The values in this table were calculated, not taken from elsewhere: minimum direct gaps for 17 crystals of space group Cmcm, from HSE06@PBE runs in GPAW. The geometries came from an earlier relaxation with PBEsol. I took the mean atomic mass directly from the formula, as it did not come out of the calculations.

```
crystal   minimum direct gap (eV)  mean atomic mass (u)
NaBCl4                        7.3                  29.3
KAg2I3                        3.1                 105.9
Na2TeO4                       4.1                  33.9
CsYCdSe3                      3.1                  95.2
NaGaF4                        8.0                  28.1
NaClO4                        8.1                  20.4
NaPF4                         5.2                  21.7
Rb2PbO3                       2.8                  71.0
NaH2ClO                       6.6                  15.3
Ta3N5                         2.6                  76.6
NaBF4                        10.6                  18.3
NaBBr4                        5.8                  58.9
AgNbO3                        2.9                  49.8
MgZr2O5                       6.6                  35.8
MgSeO4                        5.2                  27.9
NaH2IO2                       3.5                  30.7
Na2SeO4                       5.5                  27.0
```

In terms of minimum direct gap, NaBF4 was at the top with 10.6 eV and Ta3N5 at the bottom with 2.6 eV. Crystals with a higher mean atomic mass mostly had a smaller minimum direct gap. NaBCl4 and NaPF4 did not fit this. The mean atomic mass of NaBCl4 was higher (29.3 u against 21.7 u), but its minimum direct gap was larger, 7.3 eV against 5.2 eV.